## Volume per atom and formation energy of crystals that contain niobium

We calculated the volume per atom and formation energy of 9 crystals that contain niobium with LDA. The calculations were run in Quantum ESPRESSO. The results are in the table.

```
crystal,structure,volume per atom (Å³),formation energy (eV/atom)
NbW2Mo3,C2/m,15.47,-0.059
NbN,zinc blende,12.93,-1.055
LiNbO3,R3c,10.16,-2.917
NaLiNb2O6,R3,10.96,-2.839
NbS,NiAs type,14.88,-1.236
NbMo3,Fm-3m,15.53,-0.091
ScNbPb2O6,Pmm2,13.21,-2.617
NbAl3,I4/mmm,15.29,-0.441
KNbS3,R3m,22.14,-1.117
```

The volume per atom is largest for KNbS3, at 22.14 Å³. It is smallest for LiNbO3, at 10.16 Å³. Crystals with a higher formation energy mostly have a larger volume per atom as well. This is a trend, not a strict rule. The trend does not hold for NbW2Mo3 and KNbS3. NbW2Mo3 has a formation energy of -0.059 eV/atom and KNbS3 one of -1.117 eV/atom. Still, the volume per atom of NbW2Mo3 is smaller: 15.47 Å³ against 22.14 Å³. We split the table into two groups. The 3 crystals that contain oxygen have a mean volume per atom of 11.44 Å³. The others average 16.04 Å³.